For 8 silver vacancies in crystals that contain silver, the density of states near the Fermi level, maximum shift of a host atom, outward shift of the neighbours and defect formation energy were calculated at the PBEsol level in VASP. The results are tabulated below.

| crystal | crystal structure | defect | DOS within 0.4 eV of the Fermi level (states/eV per atom) | max. shift of a host atom (Å) | mean outward shift of neighbours (Å) | defect formation energy (eV) |
|---|---|---|---|---|---|---|
| Ag5Pb2O6 | P-31m | Ag vacancy (3-fold site), cell of 25 atoms | 0.10 | 0.08 | 0.08 | 0.419 |
| BaAg4Sb2 | R-3m | Ag vacancy (10-fold site), cell of 27 atoms | 0.21 | 0.16 | -0.07 | 0.395 |
| Ag | fcc | Ag vacancy, cell of 26 atoms | 0.25 | 0.03 | -0.03 | 0.859 |
| InAg3 | Cmmm | Ag vacancy (site 1 of 2), +0.5% biaxial strain in the (110) plane, cell of 31 atoms | 0.31 | 0.07 | -0.03 | 0.634 |
| Cu3Ag | Cu3Au type | Ag vacancy, cell of 31 atoms | 0.31 | 0.07 | -0.07 | 1.294 |
| YAgAu4 | F-43m | Ag vacancy, cell of 23 atoms | 0.45 | 0.01 | 0.00 | 0.728 |
| Cu3Ag2Se4 | P-43m | Ag vacancy (site 2 of 2), cell of 35 atoms | 0.70 | 0.29 | -0.29 | -0.091 |
| Ta3Ag | Pm-3n | Ag vacancy, cell of 31 atoms | 1.07 | 0.10 | -0.09 | 2.530 |

- As a rule, where the outward shift of the neighbours was larger, the maximum shift of a host atom was smaller.
- Against the tendency, the Ag vacancy in Ag5Pb2O6 shows a larger outward shift of the neighbours than the Ag vacancy in Ag (0.08 Å vs. -0.03 Å), while its maximum shift of a host atom is larger (0.08 Å vs. 0.03 Å).
- Of all entries, the Ag vacancy in Cu3Ag2Se4 had the largest maximum shift of a host atom (0.29 Å) and the Ag vacancy in YAgAu4 the smallest (0.01 Å).

Each defect was neutral, and the pure elements served as the reservoir for exchanged atoms in the energies.